Comparing crystals that contain antimony by volume per atom, formation energy and density

Each row of the table is one of 16 crystals that contain antimony, with its volume per atom, formation energy and density as obtained from revTPSS calculations in VASP.

```
crystal,structure,volume per atom (Å³),formation energy (eV/atom),density (g/cm³)
Sr2NbSbO6,I4/m,14.524,-2.3999,5.556
Ag6SbAsO8,P23,14.875,-0.4921,6.781
Ag3SbO4,P-43n,15.222,-0.4701,6.946
Na3SbS4,I-43m,22.994,-0.8417,2.879
LiSb2,Pa-3,23.245,0.0509,5.964
NaLiSb2Se4,Pmm2,24.295,-0.6658,5.035
AuSb2,Pa-3,24.747,-0.0554,9.852
Ga4SbAs5,I-4,24.885,-0.0945,5.173
NaSbSe2,Pmmn,25.550,-0.6753,4.918
Lu4Sb3P,Pm-3m,25.796,-1.1418,8.820
Al2SbAs,R3m,26.146,-0.2308,3.980
VCd2SbAs4,Pmm2,26.819,0.1338,5.396
LaYSb2,P4/mmm,31.852,-1.2448,6.143
InSb,wurtzite,35.058,-0.0273,5.603
InSb,zinc blende,35.065,-0.0323,5.602
K3SbBr6,Fm-3m,41.372,-1.3495,2.884
```

The two ends of the formation energy column are VCd2SbAs4, whose value of 0.1338 eV/atom is the highest, and Sr2NbSbO6, whose value of -2.3999 eV/atom is the lowest. There is no clear connection here between the density and the formation energy. A similar density does not mean a similar formation energy here. The density is 5.556 g/cm³ for Sr2NbSbO6 and 5.602 g/cm³ for InSb (zinc blende), while the formation energy is -2.3999 eV/atom and -0.0323 eV/atom. The 3 crystals that contain oxygen have a mean formation energy of -1.1207 eV/atom, against -0.4750 eV/atom for the rest.